### Ionisation energy, minimum direct gap and electron affinity across films that contain aluminium

For 20 films that contain aluminium, I give the ionisation energy, minimum direct gap and electron affinity below. These are calculated values, obtained with PBE as implemented in ABINIT 10.8.3.

```json
[
  {"crystal": "AlGaIn2N4(010)", "crystal structure": "Cm", "film": "5.0 Å", "ionisation energy (eV)": 5.25, "minimum direct gap (eV)": 0.698, "electron affinity (eV)": 4.55},
  {"crystal": "Al2Ga2AsP3(010)", "crystal structure": "Cm", "film": "9.8 Å", "ionisation energy (eV)": 5.51, "minimum direct gap (eV)": 1.779, "electron affinity (eV)": 3.95},
  {"crystal": "AlP(110)", "crystal structure": "zinc blende", "film": "5.8 Å", "ionisation energy (eV)": 5.58, "minimum direct gap (eV)": 0.568, "electron affinity (eV)": 5.16},
  {"crystal": "AlBN2(11-20)", "crystal structure": "R3m", "film": "8.6 Å", "ionisation energy (eV)": 5.04, "minimum direct gap (eV)": 2.543, "electron affinity (eV)": 2.58},
  {"crystal": "AlGaPN(11-20)", "crystal structure": "R3m", "film": "5.3 Å", "ionisation energy (eV)": 5.27, "minimum direct gap (eV)": 0.859, "electron affinity (eV)": 4.60},
  {"crystal": "AlGa2P3(11-20)", "crystal structure": "P3m1", "film": "5.8 Å", "ionisation energy (eV)": 5.53, "minimum direct gap (eV)": 0.704, "electron affinity (eV)": 4.99},
  {"crystal": "Al3InO6(100)", "crystal structure": "–", "film": "12 Å, In at the surface", "ionisation energy (eV)": 6.54, "minimum direct gap (eV)": 3.037, "electron affinity (eV)": 3.50},
  {"crystal": "LiAlO2(001)", "crystal structure": "P4_12_12", "film": "4.7 Å", "ionisation energy (eV)": 6.06, "minimum direct gap (eV)": 3.493, "electron affinity (eV)": 2.56},
  {"crystal": "GaAlP2(11-20)", "crystal structure": "P3m1", "film": "9.7 Å", "ionisation energy (eV)": 5.63, "minimum direct gap (eV)": 1.930, "electron affinity (eV)": 3.98},
  {"crystal": "AlH3(010)", "crystal structure": "Pnnm", "film": "3.7 Å", "ionisation energy (eV)": 6.24, "minimum direct gap (eV)": 3.328, "electron affinity (eV)": 2.95},
  {"crystal": "RbAlO2(010)", "crystal structure": "Pna2_1", "film": "4.0 Å", "ionisation energy (eV)": 4.16, "minimum direct gap (eV)": 2.183, "electron affinity (eV)": 1.98},
  {"crystal": "KAlClF3(100)", "crystal structure": "–", "film": "7 Å, Cl at the surface", "ionisation energy (eV)": 7.79, "minimum direct gap (eV)": 5.115, "electron affinity (eV)": 2.68},
  {"crystal": "KAlBrF3(100)", "crystal structure": "–", "film": "7 Å, Br at the surface", "ionisation energy (eV)": 7.01, "minimum direct gap (eV)": 4.444, "electron affinity (eV)": 2.57},
  {"crystal": "AlN(10-10)", "crystal structure": "wurtzite", "film": "16.3 Å", "ionisation energy (eV)": 5.63, "minimum direct gap (eV)": 2.829, "electron affinity (eV)": 2.92},
  {"crystal": "Al5GaN6(10-10)", "crystal structure": "P31m", "film": "14.1 Å", "ionisation energy (eV)": 5.85, "minimum direct gap (eV)": 2.891, "electron affinity (eV)": 2.96},
  {"crystal": "Al2Ga3P5(11-20)", "crystal structure": "R3m", "film": "5.8 Å", "ionisation energy (eV)": 5.55, "minimum direct gap (eV)": 0.593, "electron affinity (eV)": 5.01},
  {"crystal": "KAlHF3(100)", "crystal structure": "–", "film": "7 Å, H at the surface", "ionisation energy (eV)": 7.19, "minimum direct gap (eV)": 5.904, "electron affinity (eV)": 1.62},
  {"crystal": "Al2O3(11-20)", "crystal structure": "R-3", "film": "7.3 Å", "ionisation energy (eV)": 7.26, "minimum direct gap (eV)": 3.550, "electron affinity (eV)": 3.71},
  {"crystal": "Al5As3P2(110)", "crystal structure": "–", "film": "10 Å, P at the surface", "ionisation energy (eV)": 5.42, "minimum direct gap (eV)": 1.269, "electron affinity (eV)": 4.59},
  {"crystal": "MgAlGaO4(11-20)", "crystal structure": "R3m", "film": "4.8 Å", "ionisation energy (eV)": 6.44, "minimum direct gap (eV)": 2.703, "electron affinity (eV)": 3.74}
]
```

I find the largest minimum direct gap for KAlHF3(100) (5.904 eV) and the smallest for AlP(110) (0.568 eV). The minimum direct gap and the electron affinity tend to move in opposite directions in this table.

Compare Al2O3(11-20) with RbAlO2(010): Al2O3(11-20) has the larger minimum direct gap (3.550 eV versus 2.183 eV), but an electron affinity (3.71 eV) that is larger than that of RbAlO2(010) (1.98 eV). A second exception: Al3InO6(100) has the larger minimum direct gap (3.037 eV against 2.543 eV for AlBN2(11-20)), yet its electron affinity is larger (3.50 eV against 2.58 eV). Mean minimum direct gap: 5.154 eV for the 3 crystals that contain potassium, 2.056 eV for all others.